## Density, density of states near the Fermi level and volume per atom across a set of crystals of space group P-6m2 that contain oxygen

In this section we turn to 20 crystals of space group P-6m2 that contain oxygen, whose density, density of states near the Fermi level and volume per atom were calculated with PBEsol using VASP 6.6.1 and are set out in the table below.

| crystal | density (g/cm³) | DOS within 0.2 eV of the Fermi level (states/eV per atom) | volume per atom (Å³) |
|---|---|---|---|
| K6CO | 1.9 | 0.5 | 29.458 |
| Na4SrCO | 2.4 | 0.3 | 20.713 |
| K2NbCuO4 | 4.0 | 0.2 | 15.414 |
| MgCuO2 | 4.6 | 0.4 | 10.788 |
| ZnAl2SnO6 | 5.0 | 0.1 | 11.080 |
| Zr2SiO3 | 5.5 | 0.5 | 12.925 |
| Na2SnPbO4 | 5.7 | 0.1 | 15.907 |
| Li2NbAuO4 | 5.7 | 0.2 | 13.409 |
| ZnCoO2 | 5.8 | 0.5 | 11.103 |
| Y2MoN2O2 | 5.9 | 0.3 | 13.337 |
| Ga2CO | 6.0 | 0.1 | 11.603 |
| CdGeAs4O2 | 6.2 | 0.4 | 17.174 |
| ZnCdO2 | 6.4 | 0.0 | 13.577 |
| In2CuGeO6 | 6.6 | 0.1 | 11.704 |
| In2NiSnO6 | 6.8 | 0.1 | 12.339 |
| GeSn2O3 | 6.9 | 0.1 | 14.384 |
| In2CO | 7.0 | 0.1 | 15.339 |
| Nb4N2O | 8.0 | 0.6 | 12.392 |
| ScTaBO | 8.8 | 0.2 | 11.930 |
| Hf2GeO3 | 10.1 | 0.6 | 13.081 |

Among these crystals the density is highest for Hf2GeO3, at 10.1 g/cm³, and lowest for K6CO, at 1.9 g/cm³. No clear connection between the volume per atom and the density can be made out in this table.

Density follows directly from two quantities: the mean atomic mass and the volume per atom. Their ratio, taken in u per Å³ and multiplied by 1.6605, yields the density in g/cm³. Averaged over the 4 crystals that contain carbon, the density comes to 4.3 g/cm³, compared with 6.4 g/cm³ for the remainder. Although the volume per atom of Zr2SiO3 (12.925 Å³) is close to that of Hf2GeO3 (13.081 Å³), the two are clearly apart in density, with 5.5 g/cm³ against 10.1 g/cm³.